# Crystals of space group P-3m1 and their longitudinal speed of sound, elastic constant C11 and transverse speed of sound

The table below holds 10 crystals of space group P-3m1. Its columns give the longitudinal speed of sound, elastic constant C11 and transverse speed of sound. The values come from calculations with PET-MAD-S 1.6 in UPET 0.3.1.

| crystal | longitudinal speed of sound (km/s) | C11 (GPa) | transverse speed of sound (km/s) |
|---|---|---|---|
| TaMo2 | 4.79 | 287 | 2.572 |
| Mg3P2 | 6.97 | 131 | 3.882 |
| CaAg2S2 | 4.21 | 94 | 2.063 |
| Mg2PbSe3 | 4.25 | 100 | 2.453 |
| Lu2InN3 | 5.46 | 353 | 3.198 |
| Lu2ScGa9 | 4.23 | 144 | 2.570 |
| InAg2Au | 3.10 | 100 | 1.362 |
| Cd2PbSe2S | 3.69 | 94 | 1.908 |
| CdAuSn2 | 2.88 | 82 | 1.257 |
| Ti3Al2Mo3C4 | 7.15 | 281 | 4.239 |

Crystals with a higher transverse speed of sound mostly have a higher elastic constant C11 as well. This is a tendency, not a strict rule. Compare Mg3P2 with TaMo2. The transverse speed of sound of Mg3P2 is higher, 3.882 km/s against 2.572 km/s. But the elastic constant C11 of Mg3P2 is lower, 131 GPa against 287 GPa.